Density and volume per atom of crystals of space group R32

Calculations with PET-OMat-S in UPET 0.3.1 were carried out for 9 crystals of space group R32, and the resulting density and volume per atom are tabulated below. Mean atomic masses are taken from the chemical formula and are not results of the calculations.

```
crystal    density (g/cm³)  volume per atom (Å³)  mean atomic mass (u)
Au5Sn                16.16                18.896                   184
GaAu5                16.40                17.794                   176
Cr3Mo3Pb2            10.90                16.350                   107
Zr3Nb2Al              6.60                20.385                    81
Co5Os                12.03                11.153                    81
VW2N3                12.98                 9.819                    77
Ni3Se2                7.30                15.196                    67
GaIn3O6               6.81                12.438                    51
LiVC2O6               2.88                10.241                    18
```

The mean atomic mass mostly increases along with the volume per atom. Zr3Nb2Al does not follow this tendency. Compared with GaAu5, it has the larger volume per atom (20.385 Å³ against 17.794 Å³), but the lower mean atomic mass (81 u against 176 u). The tendency is likewise not followed by Ni3Se2 when compared with Co5Os. With 15.196 Å³ against 11.153 Å³, the volume per atom of Ni3Se2 is larger, while its mean atomic mass of 67 u is lower than the mean atomic mass of 81 u found for Co5Os.